The table contains 11 point defects in crystals that contain zinc. For each crystal it shows the defect formation energy and gap between filled and empty levels, calculated with PBEsol in GPAW 26.7.0.

```
crystal,crystal structure,defect,defect formation energy (eV),gap between filled and empty levels (eV)
MgZnSiO4,I2_12_12_1,"Zn vacancy, cell of 27 atoms",6.60,0.00
MgZnSn2O6,R3,"O vacancy (site 1 of 2), cell of 39 atoms",4.05,1.52
Zn6TeSe3S2,P3m1,"S vacancy (site 1 of 2), cell of 35 atoms",3.72,0.37
ZnTe,wurtzite,"Te vacancy, cell of 35 atoms",3.19,1.45
ZnIn2S4,spinel,"S vacancy, cell of 27 atoms",2.67,0.59
Zn2GaCuS4,I-42m,"Ga-on-Cu antisite, cell of 32 atoms",1.80,0.47
K4ZnP2,R-3m,"K vacancy (10-fold site), +1% biaxial strain in the (0001) plane, cell of 27 atoms",1.77,0.00
ZnGeP2,I-42d,"P-on-Ge antisite, cell of 32 atoms",1.25,0.00
ZnGeN2,R3m,"O interstitial, −0.8% biaxial strain in the (0001) plane, cell of 29 atoms",1.08,0.00
ZnCd2HgS4,P3m1,"Hg-on-Cd antisite (site 2 of 2), cell of 32 atoms",0.86,0.47
MgZnCdO3,Cmc2_1,"Zn-on-Cd antisite, cell of 24 atoms",-0.75,0.97
```

Knowing the defect formation energy of a crystal in this table does not tell us much about its gap between filled and empty levels. The defects are neutral, and their energies are for atoms exchanged with the pure elements.